The isotopically pure lattice thermal conductivities at 300 K of crystals that contain rubidium

Here are the isotopically pure lattice thermal conductivities at 300 K I calculated for 8 crystals that contain rubidium, using r2SCAN as implemented in VASP 6.6.1. The mean atomic mass is listed only for reference, since it follows from the formula rather than from the calculations.

```
crystal,structure,mean atomic mass (u),"lattice thermal conductivity at 300 K, single isotopes (W/(m K))"
Rb3TeF,Pm-3m,80.60,0.63
RbMgSb,P4/nmm,77.18,3.18
Rb2Mg2SbP,P4mm,62.05,2.36
Rb2Se,antifluorite,83.30,2.12
RbCdP,P4/nmm,76.28,2.68
Rb2O,antifluorite,62.31,2.81
RbAlC2O6,R-3,23.25,4.35
Rb2Te,antifluorite,99.51,1.90
```

The isotopically pure lattice thermal conductivity at 300 K tends to move opposite to the mean atomic mass, in the sense that crystals whose mean atomic mass is higher mostly have a lower isotopically pure lattice thermal conductivity at 300 K. An example that does not follow the pattern is RbMgSb, whose mean atomic mass of 77.18 u exceeds the 62.05 u of Rb2Mg2SbP, while the isotopically pure lattice thermal conductivity at 300 K of RbMgSb (3.18 W/(m K)) is higher than that of Rb2Mg2SbP (2.36 W/(m K)). RbAlC2O6 comes out with the highest isotopically pure lattice thermal conductivity at 300 K in the table (4.35 W/(m K)), and Rb3TeF with the lowest isotopically pure lattice thermal conductivity at 300 K (0.63 W/(m K)).